For 13 crystals of space group R3m, the table reports the mean nearest-neighbour distance and elastic constant C12. These are calculated values: SevenNet was used with SevenNet-l3i5 throughout. The mean atomic mass depends only on the formula and is listed for reference, not as a calculated result.

| crystal | mean nearest-neighbour distance (Å) | C12 (GPa) | mean atomic mass (u) |
|---|---|---|---|
| CaMg2HgSe4 | 2.83 | 53 | 75.6 |
| In7As3P4 | 2.60 | 35 | 82.3 |
| ZnHgTeSe | 2.59 | 32 | 118.1 |
| Zr4SeS7 | 2.59 | 23 | 55.7 |
| Mg2PI | 2.55 | 29 | 51.6 |
| Ga4SbAs2P | 2.46 | 43 | 72.7 |
| Si11Ge3 | 2.38 | 59 | 37.6 |
| HgSiSnO | 2.26 | 37 | 90.8 |
| HfMoCN | 2.20 | 291 | 75.1 |
| YAlGa2N4 | 2.15 | 170 | 38.9 |
| TiWCN | 2.13 | 281 | 64.4 |
| AlIn4N5 | 2.10 | 97 | 55.6 |
| SiC | 1.90 | 142 | 20.0 |

There is a tendency, with some exceptions, for the mean nearest-neighbour distance to be smaller in crystals where the elastic constant C12 is higher. Not every pair follows the trend. CaMg2HgSe4, whose elastic constant C12 is higher than that of Mg2PI (53 GPa versus 29 GPa), has a mean nearest-neighbour distance of 2.83 Å, which is larger than the 2.55 Å found for Mg2PI.